The table lists density of states near the Fermi level and defect formation energy for 6 germanium vacancies. All values were calculated with PBEsol in the unnamed plane-wave code.

\begin{tabular}{lrrrr}
\hline
crystal & crystal structure & defect & DOS within 0.4 eV of the Fermi level (states/eV per atom) & defect formation energy (eV) \\
\hline
Zr2V2SiGe & P4mm & Ge vacancy, cell of 23 atoms & 0.7 & 4.3 \\
NiPd2RuGe2 & P-4m2 & Ge vacancy, cell of 23 atoms & 0.7 & 3.0 \\
Co3NiSi3Ge & R3 & Ge vacancy, cell of 31 atoms & 0.4 & 1.0 \\
SiGe7Sn2 & Cm & Ge vacancy (site 7 of 7), cell of 29 atoms & 0.3 & 2.5 \\
PdPt3Si3Ge & Pm & Ge vacancy, cell of 31 atoms & 0.2 & 0.9 \\
Si2GeC & P3m1 & Ge vacancy, cell of 35 atoms & 0.2 & -1.5 \\
\hline
\end{tabular}

Where the defect formation energy is higher, the density of states near the Fermi level is usually higher too. One exception involves the Ge vacancy in SiGe7Sn2 and the Ge vacancy in Co3NiSi3Ge. Of the two, the Ge vacancy in SiGe7Sn2 has the higher defect formation energy, 2.5 eV to 1.0 eV. Its density of states near the Fermi level, at 0.3 states/eV per atom, is lower than the 0.4 states/eV per atom of the Ge vacancy in Co3NiSi3Ge. Of all entries, the Ge vacancy in Zr2V2SiGe has the highest defect formation energy (4.3 eV). The Ge vacancy in Si2GeC has the lowest (-1.5 eV).

All defects are treated as neutral. The energies refer to exchange of atoms with the pure elements.